# Results for films that contain cadmium: surface energy and mean nearest-neighbour distance

The table lists 20 films that contain cadmium with their surface energy and mean nearest-neighbour distance. All values were calculated with PET-MAD-S 1.6 in UPET.

| crystal | crystal structure | film | surface energy (J/m²) | mean nearest-neighbour distance (Å) |
|---|---|---|---|---|
| MgCdS2(11-20) | R-3m | 7.6 Å | 0.84 | 2.4808 |
| CdAu3(111) | Cu3Au type | 4.9 Å | 0.74 | 2.9453 |
| MgCdF4(100) | Cmmm | 13.9 Å | 0.71 | 2.0221 |
| CaCdAu2(110) | Heusler | 9.7 Å | 0.70 | 2.9465 |
| CdAg2Sn(010) | P2_1/m | 7.2 Å | 0.65 | 2.9195 |
| SrCaCd4Sb4(010) | C2/m | 9.4 Å | 0.57 | 2.9256 |
| MgCd2S3(100) | Pmn2_1 | 6.1 Å | 0.57 | 2.4371 |
| Al2CdSnSb4(010) | Cm | 9.0 Å | 0.54 | 2.6905 |
| CdF2(111) | fluorite | 15.8 Å | 0.51 | 2.3259 |
| CdSnBiP(11-20) | R3m | 6.7 Å | 0.51 | 2.6028 |
| Ba4CdHgSn2(10-10) | R-3m | 5.2 Å | 0.51 | 3.3652 |
| CdZnS2(11-20) | P3m1 | 5.9 Å | 0.44 | 2.3317 |
| MgCdSe2(11-20) | P3m1 | 4.3 Å | 0.37 | 2.5278 |
| ZnBe2CdTe3Se(010) | Cm | 10.3 Å | 0.36 | 2.3966 |
| Cd2HgSeS2(010) | Cm | 4.1 Å | 0.30 | 2.4865 |
| ZnCdHgSe3(11-20) | P3m1 | 10.5 Å | 0.29 | 2.5276 |
| Cd3Hg2Te5(100) | I-4m2 | 9.2 Å | 0.24 | 2.7863 |
| ZnCdTe2(11-20) | P3m1 | 4.4 Å | 0.23 | 2.6263 |
| Cd3Br4F2(100) | I4/mmm | 4.0 Å | 0.23 | 2.3870 |
| CdHg2Te2S(11-20) | P3m1 | 9.1 Å | 0.18 | 2.6525 |

MgCdS2(11-20) has the highest surface energy in the table, 0.84 J/m². CdHg2Te2S(11-20) has the lowest, 0.18 J/m². Across these crystals, the surface energy says little about the mean nearest-neighbour distance.

MgCdF4(100) and CaCdAu2(110) have nearly the same surface energy, 0.71 J/m² and 0.70 J/m². Their mean nearest-neighbour distances differ clearly, with 2.0221 Å against 2.9465 Å. The 4 crystals that contain tellurium have a mean surface energy of 0.25 J/m². The others have a mean of 0.53 J/m².